Computed values of volume per atom and maximum atomic spin moment for crystals that contain antimony

The following table holds calculated volume per atom and maximum atomic spin moment for 12 crystals that contain antimony. The calculations used r2SCAN and were run in the unnamed code. The mean atomic mass is not a result of the calculations but follows directly from the formula.

```
crystal	mean atomic mass (u)	volume per atom (Å³)	max. spin moment of an atom (μB)
CaMn2Sb2 (P-3m1)	79	26.40	4.242
Eu2MnCrSb4 (Imm2)	112	26.39	6.807
NaFe4Sb12 (Im-3)	100	22.79	1.118
Gd4BiSbN4 (P4/mmm)	102	21.65	6.864
TbNiSb (half-Heusler)	113	21.24	6.012
Gd4BiSbO4 (Pmmn)	102	20.54	6.911
MnCuSb (half-Heusler)	80	18.83	4.245
MnCuSb (I-4m2)	80	18.76	4.195
MnNiSb (half-Heusler)	78	17.02	3.880
FeNiSb (half-Heusler)	79	16.63	3.292
NiSb2O6 (P-31m)	44	11.38	1.718
FeSbO4 (Cmmm)	40	11.10	3.943
```

As a tendency, the maximum atomic spin moment is larger in those crystals whose mean atomic mass is higher. The tendency does not hold for NaFe4Sb12 and FeSbO4. Although NaFe4Sb12 has a higher mean atomic mass (100 u, compared with 40 u), its maximum atomic spin moment is smaller: 1.118 μB against 3.943 μB. A nearly equal mean atomic mass, 100 u for NaFe4Sb12 and 102 u for Gd4BiSbN4, does not mean a similar maximum atomic spin moment. The values are 1.118 μB and 6.864 μB. Of the crystals in the table, Gd4BiSbO4 has the largest maximum atomic spin moment, 6.911 μB, and NaFe4Sb12 the smallest maximum atomic spin moment, 1.118 μB.